Using MACE 0.3.16, the volume per atom, minimum optical phonon frequency and maximum zone-centre phonon frequency without LO shift of 20 crystals of three elements were calculated with MACE-MPA-0+D3(BJ). The results are set out in the table below.

```
crystal      structure  volume per atom (Å³)  min. optical phonon at Γ (cm⁻¹)  max. phonon at Γ, no LO shift (cm⁻¹)
NiRuSi2           P2_1                11.764                           130.19                                 403.3
YPtBi     half-Heusler                24.556                           120.57                                 157.2
AlClO             Pmmn                15.488                           112.90                                 774.5
B6Sb5N            P31m                15.712                            95.57                                 643.0
TiNiCl6             R3                22.890                            95.16                                 316.6
SrZn2O3           Immm                12.526                            84.64                                 538.6
MgPbO2            Amm2                14.365                            61.55                                 494.5
Mg2TeS            P3m1                27.480                            59.81                                 337.5
MgZn3S4           P3m1                20.235                            48.83                                 367.3
ZrHf4S10          C2/m                21.663                            40.09                                 331.1
BiSbI6              R3                40.830                            35.29                                 159.0
LaAlS3            R-3c                19.895                            32.68                                 381.7
HgZnTe2          P-4m2                31.815                            26.31                                 167.3
WMoSe4            Pmmn                20.621                            21.72                                 321.2
Sb4S3O3             C2                21.154                            20.73                                 575.1
HgCdTe2         Pmn2_1                35.197                            18.53                                 145.1
SrSnBr4         P4/nmm                32.018                           −35.03                                 207.7
Ti2SnO6           C222                21.095                           −74.88                                 880.7
GeSnS4         P-42_1m                21.277                           −80.30                                 345.7
Li7Ag2N3          R-3m                11.347                          −196.52                                 743.8
```

The volume per atom ranges from 11.347 Å³ for Li7Ag2N3 to 40.830 Å³ for BiSbI6. On the whole, the maximum zone-centre phonon frequency without LO shift is lower where the volume per atom is larger, though the tendency is not without exceptions. Compare Ti2SnO6 with NiRuSi2. The volume per atom of Ti2SnO6 is 21.095 Å³, that of NiRuSi2 11.764 Å³, and yet the maximum zone-centre phonon frequency without LO shift of Ti2SnO6 (880.7 cm⁻¹) is higher than that of NiRuSi2 (403.3 cm⁻¹). Compare Sb4S3O3 and Ti2SnO6. Their volume per atom is almost equal, at 21.154 Å³ and 21.095 Å³, whereas the maximum zone-centre phonon frequency without LO shift is 575.1 cm⁻¹ for the one and 880.7 cm⁻¹ for the other.

Frequencies listed with a minus sign are imaginary frequencies. Where one appears, the structure is not stable in the form given.